## Computed density and mean nearest-neighbour distance across crystals that contain phosphorus

Table of density and mean nearest-neighbour distance, calculated with PBE in CP2K 2026.2, covering 6 crystals that contain phosphorus. The mean atomic mass needs no calculation beyond the formula.

| crystal | structure | density (g/cm³) | mean atomic mass (u) | mean nearest-neighbour distance (Å) |
|---|---|---|---|---|
| GaP | WC type | 4.6 | 50.3 | 2.6225 |
| Na2InAgP2 | P-4m2 | 4.1 | 55.1 | 2.8055 |
| Ni2AsP | Amm2 | 6.8 | 55.8 | 2.3519 |
| Ga4In2As3P3 | P1 | 4.7 | 68.9 | 2.4550 |
| HgPSe2 | R-3m | 7.2 | 97.4 | 2.7440 |
| Hf5P4C | I4/m | 10.1 | 102.8 | 2.4227 |

Most crystals with a higher mean atomic mass have a higher density too, but the trend is not strict. The trend fails for Na2InAgP2 and GaP. Although the mean atomic mass of Na2InAgP2 is higher (55.1 u, against 50.3 u), its density is lower, at 4.1 g/cm³ against 4.6 g/cm³. Na2InAgP2 is the less dense of the two even though its atoms are heavier. The reason is that they take up more room: 22.123 Å³ per atom against 17.991 Å³ for GaP. Of all entries, Hf5P4C shows the highest density (10.1 g/cm³) and Na2InAgP2 the lowest (4.1 g/cm³). The mean atomic mass hardly differs between Na2InAgP2 (55.1 u) and Ni2AsP (55.8 u), yet the density does: 4.1 g/cm³ against 6.8 g/cm³.